## Table of density, elastic constant C12 and minimum optical phonon frequency for crystals that contain nitrogen

The table lists the density, elastic constant C12 and minimum optical phonon frequency of 12 crystals that contain nitrogen, as calculated with PET-OMAD-S in UPET.

<table>
<tr><th>crystal</th><th>structure</th><th>density (g/cm³)</th><th>C12 (GPa)</th><th>min. optical phonon at Γ (cm⁻¹)</th></tr>
<tr><td>TaMo3N4</td><td>P-3m1</td><td>10.893</td><td>208.0</td><td>105.5</td></tr>
<tr><td>TiPbN2</td><td>P4/nmm</td><td>8.416</td><td>127.0</td><td>11.6</td></tr>
<tr><td>YInN2</td><td>P4/nmm</td><td>7.136</td><td>67.8</td><td>102.4</td></tr>
<tr><td>MgCN2</td><td>R-3m</td><td>2.463</td><td>47.1</td><td>241.2</td></tr>
<tr><td>CaMg2N2</td><td>P-3m1</td><td>2.972</td><td>69.2</td><td>184.7</td></tr>
<tr><td>Sc3TiN4</td><td>Pm-3m</td><td>4.688</td><td>108.0</td><td>244.5</td></tr>
<tr><td>RuWN2</td><td>R-3m</td><td>13.390</td><td>363.6</td><td>−268.1</td></tr>
<tr><td>HfV5CN5</td><td>P3m1</td><td>7.902</td><td>204.5</td><td>91.0</td></tr>
<tr><td>Sn3N4</td><td>I-43d</td><td>6.659</td><td>85.2</td><td>78.2</td></tr>
<tr><td>Si3Ge3N8</td><td>P3</td><td>4.293</td><td>126.4</td><td>136.4</td></tr>
<tr><td>Ti4CN3</td><td>P4/mmm</td><td>5.412</td><td>202.8</td><td>190.5</td></tr>
<tr><td>Ga2CuSiN4</td><td>P-6m2</td><td>5.780</td><td>243.4</td><td>66.7</td></tr>
</table>

In general, the density is lower where the minimum optical phonon frequency is higher. One exception is given by TaMo3N4 and Ga2CuSiN4, with values of minimum optical phonon frequency of 105.5 cm⁻¹ and 66.7 cm⁻¹ and values of density of 10.893 g/cm³ and 5.780 g/cm³. Here the crystal with the higher minimum optical phonon frequency, TaMo3N4, has the higher density. The minimum optical phonon frequency is highest for Sc3TiN4 and lowest for RuWN2, with values of 244.5 cm⁻¹ and −268.1 cm⁻¹ respectively. The structure is not stable in this form wherever an imaginary phonon frequency is found. In the table, these frequencies are given as negative numbers.